Crystals that contain selenium: calculated maximum zone-centre phonon frequency without LO shift and mean nearest-neighbour distance

Calculations with Stillinger-Weber, run in LAMMPS, gave the maximum zone-centre phonon frequency without LO shift and mean nearest-neighbour distance of 10 crystals that contain selenium, which are listed in the table.

```
crystal     structure  max. phonon at Γ, no LO shift (cm⁻¹)  mean nearest-neighbour distance (Å)
Zn3SeS2          P3m1                                   461                                2.365
Cd10Se9S           Cm                                   351                                2.600
Cd3Hg3SeS5       P3m1                                   374                                2.535
Zn3Cd3SeS5       P3m1                                   445                                2.399
Cd2HgSeS2          Cm                                   365                                2.544
ZnHg4Se3S2       Imm2                                   408                                2.501
Hg4Se3S            Cm                                   331                                2.585
Cd4HgSe5           Cm                                   255                                2.620
Zn6Te5Se         P31m                                   305                                2.566
Cd3Hg2SeS4      I-4m2                                   378                                2.542
```

Crystals with a larger mean nearest-neighbour distance mostly had a lower maximum zone-centre phonon frequency without LO shift. Cd10Se9S did not follow this tendency. Its mean nearest-neighbour distance was larger than that of Zn6Te5Se (2.600 Å against 2.566 Å), yet its maximum zone-centre phonon frequency without LO shift was higher, at 351 cm⁻¹ against 305 cm⁻¹. Cd4HgSe5 gave the largest mean nearest-neighbour distance of all the crystals listed (2.620 Å), and Zn3SeS2 gave the smallest mean nearest-neighbour distance (2.365 Å).